# Summary of density and electron mean free path at 300 K across crystals of space group Fm-3m

I've put the density and electron mean free path at 300 K of 16 crystals of space group Fm-3m into the table below. The figures come from PBEsol calculations run in the unnamed plane-wave code.

```
crystal    density (g/cm³)  electron mean free path at 300 K (nm)
Al7Ag                 3.80                                     13
Sc6Ga2O               4.35                                      3
Y6Al2O                4.74                                      5
K2ZrRuO6              4.81                                     13
Al7Pt                 5.18                                      9
Ba2ZrTaO6             7.60                                     15
Cu7Ge                 9.15                                     21
InCu7                 9.28                                     23
In2Ni6C               9.39                                      6
Cu7Pd                 9.70                                     44
NbMo3                10.01                                     14
CuAg7                10.58                                     41
LiPd7                10.96                                      7
Cu7Au                10.97                                     32
Pt7Sn                19.82                                      4
InPt7                19.88                                      5
```

Of all the crystals here, InPt7 has the highest density (19.88 g/cm³) and Al7Ag the lowest (3.80 g/cm³). The density and the electron mean free path at 300 K seem to vary quite independently of each other in these crystals. The density hardly differs between LiPd7 (10.96 g/cm³) and Cu7Au (10.97 g/cm³), whereas the electron mean free path at 300 K does: 7 nm for LiPd7, 32 nm for Cu7Au. If you take the 3 crystals that contain platinum, their mean density comes to 14.96 g/cm³, against 8.10 g/cm³ for the remainder.